Densities for a set of crystals that contain carbon

The table below lists the densities of 9 crystals that contain carbon, calculated with PBE in VASP 6.6.1. The mean atomic mass is derived from the formula alone and does not come from the calculations.

\begin{tabular}{lrr}
\hline
crystal & mean atomic mass (u) & density (g/cm³) \\
\hline
Bi4C (P4/mmm) & 169.59 & 9.8 \\
IrC (zinc blende) & 102.12 & 13.7 \\
NbRu3C (P-6m2) & 81.63 & 9.7 \\
Sb2As2C (Immm) & 81.08 & 6.0 \\
Tm2MgC2 (P6mm) & 77.24 & 6.1 \\
Zr2Si2C (Pm) & 50.13 & 5.4 \\
HfBeC2N (Pc) & 45.11 & 7.6 \\
SiGe5C6 (P3m1) & 38.61 & 5.4 \\
Si4C (P-62m) & 24.87 & 2.2 \\
\hline
\end{tabular}

The highest density in the table belongs to IrC, at 13.7 g/cm³. The lowest belongs to Si4C, at 2.2 g/cm³. There is a general tendency for the density to be higher in crystals whose mean atomic mass is higher. Sb2As2C and HfBeC2N run against this tendency. Sb2As2C has the higher mean atomic mass of the two (81.08 u against 45.11 u), yet its density is lower (6.0 g/cm³ against 7.6 g/cm³). That Sb2As2C is less dense than HfBeC2N while having heavier atoms is due to the space they take up: 22.5 Å³ per atom, compared with 9.8 Å³ in HfBeC2N.